**Calculated gap between filled and empty levels and defect formation energy for point defects in crystals that contain magnesium**

Here are 16 point defects in crystals that contain magnesium, each with its gap between filled and empty levels and defect formation energy. None of these numbers is measured. They come from r2SCAN calculations that I ran in VASP.

| crystal | crystal structure | defect | gap between filled and empty levels (eV) | defect formation energy (eV) |
|---|---|---|---|---|
| MgF2 | rutile | Mg vacancy, cell of 23 atoms | 0.0 | 14.008 |
| Na2MgPb | P6_3/mmc | Pb interstitial, cell of 33 atoms | 0.0 | 0.906 |
| MgSn2Se2S | P-3m1 | Sn-on-S antisite, cell of 24 atoms | 0.0 | 2.287 |
| Mg2Ge | antifluorite | Ge-on-Mg antisite, cell of 24 atoms | 0.0 | 1.138 |
| Mg3AlGaO6 | R3m | Ga vacancy, cell of 43 atoms | 0.0 | 9.191 |
| Mg6ZnCdO8 | P2/m | Mg vacancy (site 4 of 4), cell of 31 atoms | 0.0 | 9.044 |
| Mg3ZnO4 | Cmmm | Zn vacancy, cell of 31 atoms | 0.0 | 5.827 |
| Mg2Si | antifluorite | Cu interstitial, cell of 25 atoms | 0.0 | 1.055 |
| Mg2GeO4 | spinel | Mg vacancy, cell of 27 atoms | 0.0 | 9.460 |
| MgSn2Pb3Se6 | P3m1 | Se vacancy (site 5 of 6), cell of 35 atoms | 0.3 | 2.453 |
| MgZnO2 | R-3m | O vacancy (next to 6 Mg), cell of 31 atoms | 0.7 | 7.435 |
| Mg4ZnCdO6 | P2/m | O vacancy (site 3 of 4), cell of 23 atoms | 0.7 | 7.320 |
| Na4Mg4Sb3P | Cm | Sb-on-P antisite, cell of 48 atoms | 1.1 | 0.000 |
| Mg5ZnO6 | P-6m2 | O vacancy (site 2 of 4), cell of 35 atoms | 1.2 | 7.022 |
| MgZnCd2S4 | P3m1 | S vacancy (next to 1 Mg and 3 Zn), cell of 31 atoms | 1.6 | 4.238 |
| MgCd5S6 | P3m1 | Cd-on-Mg antisite, cell of 48 atoms | 1.8 | 1.690 |

Knowing the gap between filled and empty levels of a crystal in this table does not help much in guessing its defect formation energy. Splitting the table in two, I get a mean defect formation energy of 7.900 eV for the 7 crystals that contain oxygen and of 3.086 eV for the rest.